### Substitution energy and change in volume per atom computed for a set of germanium-doped crystals

The table lists 10 germanium-doped crystals with their substitution energy and change in volume per atom. We calculated these values with PET-MAD-S 1.6, using UPET 0.3.1.

```
crystal  crystal structure                      defect  substitution energy (eV)  change in volume (%)
Ca2LiTl            Heusler  Ge-doped, cell of 32 atoms                      −0.3                  −1.9
CaSi                  Cmcm  Ge-doped, cell of 32 atoms                      −0.3                   0.3
CaAl2          cubic Laves  Ge-doped, cell of 24 atoms                      −0.3                  −0.5
GaInN2                  Cm  Ge-doped, cell of 36 atoms                       0.5                  −0.2
In2SbAs               P4mm  Ge-doped, cell of 32 atoms                       0.5                   0.1
AlGaBi2              P-4m2  Ge-doped, cell of 32 atoms                       0.6                   0.5
AlInP2               I-42d  Ge-doped, cell of 32 atoms                       1.0                  −1.4
AlAu4                 R-3m  Ge-doped, cell of 35 atoms                       1.2                   0.6
Al2SbP                Ima2  Ge-doped, cell of 32 atoms                       1.6                   0.9
YC2                 I4/mmm  Ge-doped, cell of 24 atoms                       2.1                   3.2
```

A higher substitution energy usually goes with a larger change in volume per atom in this set. An exception appears for Ge-doped AlInP2 and Ge-doped CaSi. Their substitution energies are 1.0 eV and −0.3 eV, so the substitution energy of Ge-doped AlInP2 is higher. Their changes in volume per atom are −1.4 % and 0.3 %, so the change in volume per atom of Ge-doped AlInP2 is smaller. The mean change in volume per atom is −0.7 % over the 3 crystals that contain calcium. It is 0.5 % over the remaining crystals. Each defect is neutral. Its energy is computed for atoms exchanged with the pure elements.